This section records the heat capacity at 300 K and lattice parameter c calculated for 13 crystals of space group I-4 that contain tellurium. All values came from PET-OMAD-S calculations carried out in UPET 0.3.1.

| crystal | isobaric heat capacity at 300 K (J/(K·mol of atoms)) | c (Å) |
|---|---|---|
| ZnAl2Te4 | 23.6 | 11.77 |
| ZnGa2Te4 | 24.2 | 11.77 |
| Ga2HgTe4 | 24.3 | 11.81 |
| Li2AlGaTe4 | 23.2 | 11.83 |
| LiGa2CuTe4 | 23.7 | 12.00 |
| LiGa2AgTe4 | 23.9 | 12.02 |
| GaInCdTe4 | 24.3 | 12.18 |
| ZnGaInTe4 | 24.3 | 12.18 |
| AlInCu2Te4 | 24.0 | 12.19 |
| ZnIn2Te4 | 24.3 | 12.29 |
| In2CdTe4 | 24.5 | 12.41 |
| In2CuAgTe4 | 24.3 | 12.64 |
| Tl2CdTe4 | 24.6 | 12.65 |

- The heat capacity at 300 K ranged from 23.2 J/(K·mol of atoms) for Li2AlGaTe4 to 24.6 J/(K·mol of atoms) for Tl2CdTe4.
- The heat capacity at 300 K and the lattice parameter c generally rose together: a higher heat capacity at 300 K mostly went with a larger lattice parameter c.
- This tendency did not hold for Ga2HgTe4 and AlInCu2Te4. Although Ga2HgTe4 had the higher heat capacity at 300 K (24.3 J/(K·mol of atoms) against 24.0 J/(K·mol of atoms)), its lattice parameter c of 11.81 Å was smaller than the 12.19 Å of AlInCu2Te4.
- Along the series ZnAl2Te4 23.6 J/(K·mol of atoms), ZnGa2Te4 24.2 J/(K·mol of atoms), ZnIn2Te4 24.3 J/(K·mol of atoms), where one element was exchanged for its heavier neighbour in the group, the heat capacity at 300 K rose throughout.
- Averaged over the 3 crystals that contain lithium, the heat capacity at 300 K was 23.6 J/(K·mol of atoms), and over the remaining ones 24.2 J/(K·mol of atoms).